### Formation energy, minimum direct gap and density of crystals that contain zinc

This brief covers 8 crystals that contain zinc. Their formation energy, minimum direct gap and density were calculated with r2SCAN+rVV10, run in VASP 6.6.1. The mean atomic mass is fixed by the formula and does not depend on the calculations.

```
crystal	structure	formation energy (eV/atom)	minimum direct gap (eV)	mean atomic mass (u)	density (g/cm³)
ZnWPb2O6	Fm-3m	-1.86	3.121	76.0	10.035
ZnPb3Se2S2	Cm	-0.58	1.663	113.6	6.149
ZnSn3O4	P4mm	-1.38	1.895	60.7	5.920
ZnSn3O4	Amm2	-1.39	2.236	60.7	5.898
ZnCd3Te4	P-43m	-0.51	1.278	114.1	5.747
ZnO	wurtzite	-1.69	1.180	40.7	5.732
Li2ZnSnS4	Pc	-1.10	2.721	40.8	3.207
ZnGe2H6	P2_1/c	0.18	3.082	24.1	3.069
```

- Of all the entries, ZnWPb2O6 has the largest minimum direct gap, at 3.121 eV. The smallest minimum direct gap, 1.180 eV, is found for ZnO.
- The data show no evident relation between the mean atomic mass and the minimum direct gap.
- ZnO (40.7 u) and Li2ZnSnS4 (40.8 u) differ little in mean atomic mass. Their minimum direct gap, however, is 1.180 eV and 2.721 eV respectively.

Some of these crystals exist only on paper, and calculations like these do not show which of them can be made.